**Calculated electron affinity, ionisation energy and band gap of films with (11-20) faces**

We computed the electron affinity, ionisation energy and band gap of 6 films with (11-20) faces at the r2SCAN level in the unnamed plane-wave code, and the table gathers the values. Before the calculations reported here, each structure was relaxed with PBE.

```
crystal             crystal structure    film  electron affinity (eV)  ionisation energy (eV)  band gap (eV)
ZrCdSeC(11-20)                   P3m1   6.0 Å                     2.3                   3.560           1.28
Al2Ga2SbAs3(11-20)                R3m  10.4 Å                     4.2                   5.145           0.91
GaIn4Sb5(11-20)                   R3m   9.3 Å                     3.9                   4.801           0.90
AlBAs2(11-20)                     R3m  16.7 Å                     4.4                   4.879           0.52
NbSiC2(11-20)                    P3m1   4.8 Å                     4.3                   4.736           0.44
Bi(11-20)                        R-3m   6.9 Å                     4.3                   4.607           0.30
```

At the top end of the band gap values sits ZrCdSeC(11-20) with 1.28 eV. At the bottom end is Bi(11-20) with 0.30 eV. The electron affinity and the band gap largely run against each other here: a larger electron affinity usually comes with a smaller band gap. One departure concerns AlBAs2(11-20) and Bi(11-20). With 4.4 eV, AlBAs2(11-20) has a larger electron affinity than Bi(11-20) with 4.3 eV, but its band gap is larger: 0.52 eV compared with 0.30 eV.